### Crystals of three elements: effective electron mass and effective hole mass

For 12 crystals of three elements, effective electron mass and effective hole mass were calculated with GLLB-SC in GPAW, and the table gives the results. The structures used here had been relaxed with PBEsol.

\begin{tabular}{lrrr}
\hline
crystal & structure & electron mass (mₑ) & hole mass (mₑ) \\
\hline
TiSiC2 & P6\_3mc & 0.8 & 1.91 \\
Si2GeN4 & P2\_1/m & 0.4 & 1.39 \\
ScGaO3 & P6\_3/mmc & 0.4 & 1.35 \\
HfGe5N8 & I-4 & 0.2 & 1.15 \\
TaFeSb & half-Heusler & 0.4 & 0.91 \\
PbSb2O6 & P-31m & 0.5 & 0.76 \\
ZnAl2S4 & spinel & 0.3 & 0.66 \\
HfSnS4 & Imma & 0.3 & 0.46 \\
Zn4SeS3 & P3m1 & 0.2 & 0.43 \\
Zn3TeS2 & R3 & 0.2 & 0.38 \\
Cd2TeS & Cm & 0.1 & 0.35 \\
Si5Ge6Sn & Pmm2 & 0.3 & 0.17 \\
\hline
\end{tabular}

The effective hole mass is largest for TiSiC2 and smallest for Si5Ge6Sn. A larger effective hole mass tends to go with a larger effective electron mass, though not without exceptions. HfGe5N8 and ZnAl2S4 go against this tendency. The effective hole mass of HfGe5N8 is 1.15 mₑ and that of ZnAl2S4 is 0.66 mₑ, but the effective electron mass of HfGe5N8, 0.2 mₑ, is smaller than that of ZnAl2S4, 0.3 mₑ. Effective electron mass values of 0.2 mₑ for Zn4SeS3 and 0.3 mₑ for Si5Ge6Sn give another exception: the effective electron mass of Zn4SeS3 is smaller, although its effective hole mass is larger (0.43 mₑ against 0.17 mₑ). The 5 crystals that contain sulfur have a mean effective hole mass of 0.46 mₑ, the others one of 1.09 mₑ.